We calculated the maximum shift of a host atom, gap between filled and empty levels and outward shift of the neighbours of 6 point defects in crystals that contain germanium with r2SCAN, using GPAW. The results are given in the table.

```
crystal      crystal structure                                                       defect  max. shift of a host atom (Å)  gap between filled and empty levels (eV)  mean outward shift of neighbours (Å)
Si7Ge                    P-43m  Ge-on-Si antisite (next to 1 Ge and 3 Si), cell of 32 atoms                          0.036                                      0.60                                 0.036
SiGe3                     P3m1            Si-on-Ge antisite (site 3 of 9), cell of 36 atoms                          0.041                                      0.36                                -0.038
Mg3ZnSiGeO8               P3m1                    O vacancy (site 3 of 4), cell of 27 atoms                          0.144                                      2.91                                -0.144
Si2GeSn                   P3m1                          Si-on-Sn antisite, cell of 36 atoms                          0.173                                      0.03                                -0.169
SiGe                        Cm                   Si vacancy (site 4 of 5), cell of 29 atoms                          0.361                                      0.00                                -0.229
Ge4Te3S                     Pm                   Ge vacancy (site 3 of 4), cell of 31 atoms                          0.366                                      0.00                                 0.017
```

In general, a larger maximum shift of a host atom goes with a smaller gap between filled and empty levels, with some exceptions. Compare the O vacancy in Mg3ZnSiGeO8 and the Ge-on-Si antisite in Si7Ge. The maximum shift of a host atom is 0.144 Å for the O vacancy in Mg3ZnSiGeO8 and 0.036 Å for the Ge-on-Si antisite in Si7Ge. The gap between filled and empty levels of the O vacancy in Mg3ZnSiGeO8, 2.91 eV, is nevertheless larger than that of the Ge-on-Si antisite in Si7Ge, 0.60 eV.